## Computed mean nearest-neighbour distance and extinction coefficient at 589 nm for a set of crystals of space group Pm-3m

This table lists 9 crystals of space group Pm-3m together with their mean nearest-neighbour distance and extinction coefficient at 589 nm, each computed with PBEsol as implemented in VASP.

<table>
<tr><th>crystal</th><th>mean nearest-neighbour distance (Å)</th><th>extinction coefficient at 589 nm</th></tr>
<tr><td>NbCo2Ag</td><td>2.53</td><td>4.29</td></tr>
<tr><td>Y3AlN</td><td>2.56</td><td>3.76</td></tr>
<tr><td>Zr3VN4</td><td>2.24</td><td>2.78</td></tr>
<tr><td>ZrV3N4</td><td>2.11</td><td>2.73</td></tr>
<tr><td>ZnPb3Se4</td><td>2.97</td><td>2.66</td></tr>
<tr><td>Ca3SnO</td><td>2.59</td><td>1.76</td></tr>
<tr><td>Ca3SiO</td><td>2.52</td><td>1.60</td></tr>
<tr><td>Mg4Se3O</td><td>2.62</td><td>0.07</td></tr>
<tr><td>Mg4SeO3</td><td>2.32</td><td>0.00</td></tr>
</table>

Comparison of the mean nearest-neighbour distance with the extinction coefficient at 589 nm reveals no consistent trend across these crystals. For NbCo2Ag and Ca3SiO, the mean nearest-neighbour distance differs only slightly (2.53 Å versus 2.52 Å), while the extinction coefficient at 589 nm differs clearly (4.29 versus 1.60). Among the 4 crystals that contain oxygen, the mean extinction coefficient at 589 nm is 0.86. The remaining crystals have a mean of 3.24. NbCo2Ag shows the highest extinction coefficient at 589 nm of the set (4.29). At the other end lies Mg4SeO3, with 0.00.